For 9 point defects in crystals that contain germanium, the distance to the site's neighbours and change in volume per atom were obtained from PBE calculations in CP2K 2026.2 and are collected in the following table.

| crystal | crystal structure | defect | mean distance to neighbours (Å) | change in volume (%) |
|---|---|---|---|---|
| GeSn | zinc blende | Ga-doped, cell of 32 atoms | 2.528 | -1.469 |
| HfGeO4 | Cmmm | 25% F, −0.8% biaxial strain in the (010) plane | 2.086 | 0.310 |
| LaCu2Ge2 | I4/mmm | 25% Al | 2.493 | 0.496 |
| Ge3N4 | P6_3/m | V-doped, cell of 28 atoms | 1.872 | 0.685 |
| SiGe4 | I-4m2 | 12.5% Al | 2.517 | 0.939 |
| Si2Ge5Sn | P3m1 | Bi-doped, cell of 32 atoms | 2.721 | 1.237 |
| Ge7Sn | Amm2 | 7.14% As | 2.598 | 1.657 |
| SiGe5 | Imm2 | Sb-doped, +1% biaxial strain in the (001) plane, cell of 30 atoms | 2.656 | 1.693 |
| Si2Ge | P-3m1 | Bi-doped, +1% biaxial strain in the (0001) plane, cell of 24 atoms | 2.683 | 1.958 |

On the whole, crystals with a larger distance to the site's neighbours are found to have a larger change in volume per atom. Contrary to this tendency, Ga-doped GeSn has a larger distance to the site's neighbours than V-doped Ge3N4 (2.528 Å against 1.872 Å), while its change in volume per atom is smaller (-1.469 % against 0.685 %).